Calculations with PBEsol in Quantum ESPRESSO 7.5 supplied the band gap, ionisation energy and electron affinity shown below for 12 films with (010) faces that contain tin.

| crystal | crystal structure | film | band gap (eV) | ionisation energy (eV) | electron affinity (eV) |
|---|---|---|---|---|---|
| HfSnO4(010) | – | 7 Å, O at the surface | 2.289 | 7.8 | 5.5 |
| GeSn2N4(010) | P2_1/m | 6.6 Å | 0.409 | 5.9 | 5.5 |
| Hf3Sn3S4O8(010) | – | 7 Å, S at the surface | 1.292 | 6.7 | 5.4 |
| Ca2ZrSnS6(010) | P2_1/c | 7.0 Å | 1.235 | 5.9 | 4.6 |
| Ge3Sn2Te3S2(010) | Cm | 6.2 Å | 0.302 | 4.5 | 4.2 |
| Si3Sn(010) | Fmm2 | 9.6 Å, H-capped | 0.665 | 4.5 | 3.8 |
| Si3GeSn2(010) | Imm2 | 8.3 Å, H-capped | 0.638 | 4.4 | 3.8 |
| MgSnO2(010) | P2_1/m | 5.3 Å | 1.452 | 4.5 | 3.1 |
| Si4GeSn(010) | Cm | 4.0 Å, H-capped | 1.950 | 5.0 | 3.0 |
| BaSn2PbS4(010) | C2/m | 4.2 Å | 1.940 | 4.4 | 2.4 |
| Ba2Sn(010) | Pnma | 11.1 Å | 0.230 | 2.5 | 2.3 |
| BaSnS2(010) | P2_1/c | 12.0 Å | 1.721 | 3.8 | 2.1 |

Splitting the table gives a mean electron affinity of 2.3 eV for the 3 crystals that contain barium and of 4.3 eV for all others. There is a general tendency for the ionisation energy to be higher in crystals with a larger electron affinity. Compared with Si4GeSn(010), Si3GeSn2(010) has the larger electron affinity (3.8 eV against 3.0 eV) and yet the lower ionisation energy (4.4 eV against 5.0 eV).